## Mean nearest-neighbour distance, band gap, electron affinity and ionisation energy across single layers

For 10 single layers I calculated the mean nearest-neighbour distance, band gap, electron affinity and ionisation energy with PW91, using SIESTA 5.4.2, and collected the results below.

| crystal | mean nearest-neighbour distance (Å) | band gap (eV) | electron affinity (eV) | ionisation energy (eV) |
|---|---|---|---|---|
| WMoS4 | 2.4258 | 1.67 | 4.26 | 5.94 |
| HfPt2S6 | 2.4450 | 1.51 | 4.66 | 6.18 |
| Hf2TiS6 | 2.4918 | 0.61 | 5.51 | 6.12 |
| SnSe2 | 2.7708 | 0.79 | 5.35 | 6.14 |
| LaCl3 | 2.8175 | 4.51 | 3.66 | 8.18 |
| PbCl2 | 2.9558 | 3.08 | 4.41 | 7.49 |
| GaBi2SbTe6 | 2.9665 | 0.34 | 4.85 | 5.19 |
| GeSb2Te4 | 3.0384 | 0.81 | 4.25 | 5.06 |
| PbBr2 | 3.0914 | 2.81 | 4.34 | 7.15 |
| PbI2 | 3.2864 | 2.60 | 3.93 | 6.53 |

Of all the crystals here, GeSb2Te4 has the lowest ionisation energy, 5.06 eV, and LaCl3 the highest, 8.18 eV. There is a rough trend. A higher ionisation energy usually comes with a larger band gap.

Compare Hf2TiS6 and GeSb2Te4: Hf2TiS6 has an ionisation energy of 6.12 eV and GeSb2Te4 one of 5.06 eV, so Hf2TiS6 has the higher ionisation energy. Its band gap is smaller, though: 0.61 eV for Hf2TiS6, 0.81 eV for GeSb2Te4. SnSe2 and WMoS4 are another exception: SnSe2 has the higher ionisation energy (6.14 eV against 5.94 eV), yet its band gap is smaller (0.79 eV against 1.67 eV). The 3 crystals that contain lead have a mean ionisation energy of 7.06 eV, the others one of 6.12 eV.